**Calculated Fermi velocity, volume per atom and density of crystals of space group Cmmm**

Calculated with WC in Quantum ESPRESSO, the Fermi velocity, volume per atom and density of 7 crystals of space group Cmmm are collected in the table below.

| crystal | mean Fermi velocity (×10⁵ m/s) | volume per atom (Å³) | density (g/cm³) |
|---|---|---|---|
| TiAl3 | 4.5 | 15.9 | 3.36 |
| TiSi | 4.3 | 14.2 | 4.43 |
| Al3Ag | 10.7 | 16.4 | 4.79 |
| TiNbSi2 | 4.3 | 15.0 | 5.46 |
| TaNb | 5.5 | 17.7 | 12.83 |
| TaMo | 7.0 | 16.5 | 13.95 |
| TaW | 6.6 | 16.6 | 18.22 |

Volume per atom and density tend to rise together here, with some exceptions. Compare TiAl3 with TiSi. The volume per atom of TiAl3 is larger (15.9 Å³ against 14.2 Å³), yet its density (3.36 g/cm³) is lower than that of TiSi (4.43 g/cm³).

Dividing the mean atomic mass (in u) by the volume per atom (in Å³) and multiplying by 1.6605 yields the density in g/cm³. The 3 crystals that contain titanium have a mean volume per atom of 15.0 Å³. The others average 16.8 Å³.